Calculated ionisation energy and electron affinity of films with (110) faces that contain nitrogen

For 7 films with (110) faces that contain nitrogen, the ionisation energy and electron affinity were calculated with PBE using GPAW 26.7.0, and the results are collected in the following table.

```
crystal          crystal structure                    film  ionisation energy (eV)  electron affinity (eV)
Al2PN(110)                       –   8 Å, N at the surface                     5.0                     4.4
Ga3In2N5(110)                    –  8 Å, In at the surface                     4.7                     4.6
LuN(110)                 rock salt                  10.1 Å                     3.0                     2.5
Ge6As2N4O3(110)                  –  9 Å, As at the surface                     5.3                     4.9
MgSiN2(110)                  I-42d                   6.5 Å                     5.2                     2.9
ScN(110)                 rock salt                   9.6 Å                     3.4                     2.9
ScAlN2(110)                 P4/mmm                   4.3 Å                     3.5                     2.5
```

- In this set, Ge6As2N4O3(110) stands at the top in ionisation energy, with 5.3 eV, and LuN(110) at the bottom, with 3.0 eV.
- As a rule, though not without exceptions, the crystals whose electron affinity is larger are also those whose ionisation energy is higher.
- Not every pair follows this rule. With 4.6 eV against 2.9 eV, Ga3In2N5(110) has a larger electron affinity than MgSiN2(110), but its ionisation energy is lower: 4.7 eV compared with 5.2 eV.